# Crystals that contain titanium: calculated formation energies

We calculated the formation energies of 8 crystals that contain titanium at the RPA@r2SCAN level with VASP. The values are listed in the table below. All calculations used structures that had been relaxed beforehand with HSE06. The mean atomic mass requires no calculation, being determined by the composition of each crystal.

| crystal | formation energy (eV/atom) | mean atomic mass (u) |
|---|---|---|
| TiSiO4 (I-4m2) | −2.9652 | 23.32 |
| Mg2TiGeO6 (C2/m) | −2.6753 | 26.51 |
| TiGeO4 (I-4m2) | −2.4635 | 30.75 |
| TiGeO3 (cubic perovskite) | −2.0456 | 33.70 |
| TiSnO4 (I-4m2) | −2.4747 | 38.43 |
| Zr2TiSnO8 (C222) | −3.0364 | 39.75 |
| Sr2TiSnO6 (I4/m) | −2.9650 | 43.78 |
| ZrTi3Ni4Ge4 (P-43m) | −0.6986 | 63.34 |

Across the table, the formation energy is highest for ZrTi3Ni4Ge4 (−0.6986 eV/atom) and lowest for Zr2TiSnO8 (−3.0364 eV/atom). The data do not reveal any clear connection between the formation energy and the mean atomic mass. Taking the 4 entries that contain germanium separately, we obtain a mean formation energy of −1.9708 eV/atom, against −2.8603 eV/atom for the rest of the table.